Point defects in crystals that contain hafnium: calculated change in volume per atom and density of states near the Fermi level

This table collects PBEsol results for the change in volume per atom and density of states near the Fermi level of 7 point defects in crystals that contain hafnium. I performed the calculations with Quantum ESPRESSO.

| crystal | crystal structure | defect | change in volume (%) | DOS within 0.4 eV of the Fermi level (states/eV per atom) |
|---|---|---|---|---|
| Hf4NbN5 | R-3m | 25% Ta | -1.8 | 0.313 |
| ZrHfN2 | P-6m2 | 4.17% P | 2.1 | 0.261 |
| Zr2HfN3 | P-6m2 | 25% W | -1.3 | 0.301 |
| HfV2 | cubic Laves | 12.5% W | -1.6 | 1.728 |
| Hf2TiIrSi4 | Pm | 25% Zr | 0.5 | 0.472 |
| Zr3Hf2N5 | R-3m | 6.67% O | 0.1 | 0.318 |
| HfReSi | P-62m | 16.7% Ga | 0.7 | 0.410 |

I find no clear relation between the density of states near the Fermi level and the change in volume per atom in this set.